The maximum atomic spin moment and degree of spin polarisation near the Fermi level shown below were computed for 12 crystals of three elements using PBEsol in FLEUR. Unlike the other columns, the mean atomic mass is fixed by the formula and needs no calculation.

| crystal | structure | max. spin moment of an atom (μB) | degree of spin polarisation (%) | mean atomic mass (u) |
|---|---|---|---|---|
| Eu2TeS | P4/mmm | 6.8 | 94.7 | 115.90 |
| AlFe3H | Pm-3m | 2.1 | 79.2 | 39.11 |
| FeCoPd2 | Pmmm | 3.0 | 72.4 | 81.90 |
| CoNi6Pd | R-3m | 1.9 | 67.9 | 64.69 |
| Fe3Pd4Pt | Pmmm | 3.1 | 60.9 | 98.54 |
| Fe4CoPt5 | P4/mmm | 2.9 | 42.4 | 125.77 |
| MnCoB2 | I-4m2 | 1.5 | 35.3 | 33.87 |
| Co6PdRu | Pmm2 | 1.7 | 21.3 | 70.14 |
| Mn2Ni3Ir3 | P4mm | 2.7 | 18.7 | 107.83 |
| Mn3Fe4Ni | C2/m | 2.3 | 15.6 | 55.86 |
| GdYAs2 | R-3m | 7.0 | 13.6 | 99.00 |
| FePdPt2 | I4/mmm | 3.2 | 5.5 | 138.11 |

For these crystals, the mean atomic mass and the degree of spin polarisation near the Fermi level appear to vary independently of one another. Consider Fe3Pd4Pt and GdYAs2: their mean atomic masses nearly coincide (98.54 u and 99.00 u), whereas the degree of spin polarisation near the Fermi level is 60.9 % for the former and 13.6 % for the latter. The highest degree of spin polarisation near the Fermi level in the table belongs to Eu2TeS (94.7 %), and the lowest to FePdPt2 (5.5 %). The 3 crystals that contain manganese have a mean degree of spin polarisation near the Fermi level of 23.2 %, compared with 50.9 % for the rest.